**Worked example: mean nearest-neighbour distances of crystals of space group P3m1**

In this example, 11 crystals of space group P3m1 are compared. Their mean nearest-neighbour distances were calculated with rVV10, using the unnamed plane-wave code. The mean atomic mass in the table is not a result of the calculations. It follows directly from the formula.

| crystal | mean atomic mass (u) | mean nearest-neighbour distance (Å) |
|---|---|---|
| Ti3VSe2S6 | 45.4 | 2.464 |
| ScGaGe2S5 | 46.7 | 2.582 |
| VGe2AsS5 | 47.9 | 2.557 |
| Ti3ReTeS7 | 56.8 | 2.479 |
| ReMo3TeS7 | 68.8 | 2.464 |
| ScGaGe2Se5 | 72.8 | 2.706 |
| ReMo3Te4S4 | 92.7 | 2.582 |
| NbWTe2S2 | 99.3 | 2.587 |
| ScGaGe2Te5 | 99.8 | 2.864 |
| Re4Te3Se3S2 | 119.1 | 2.561 |
| Bi2TeSe | 156.1 | 3.083 |

A larger mean nearest-neighbour distance mostly goes with a higher mean atomic mass in this table, but not in every case. Not all crystals follow the trend, as ScGaGe2Se5 and Re4Te3Se3S2 show. The mean nearest-neighbour distance is larger for ScGaGe2Se5 (2.706 Å versus 2.561 Å), but the mean atomic mass of ScGaGe2Se5, 72.8 u, is lower than that of Re4Te3Se3S2, 119.1 u. VGe2AsS5 and Re4Te3Se3S2 have nearly the same mean nearest-neighbour distance, 2.557 Å and 2.561 Å, but clearly different values of mean atomic mass: 47.9 u for VGe2AsS5 and 119.1 u for Re4Te3Se3S2. A single element is replaced by the next one down its group in the series ScGaGe2S5 2.582 Å, ScGaGe2Se5 2.706 Å, ScGaGe2Te5 2.864 Å. At each step, the mean nearest-neighbour distance rises.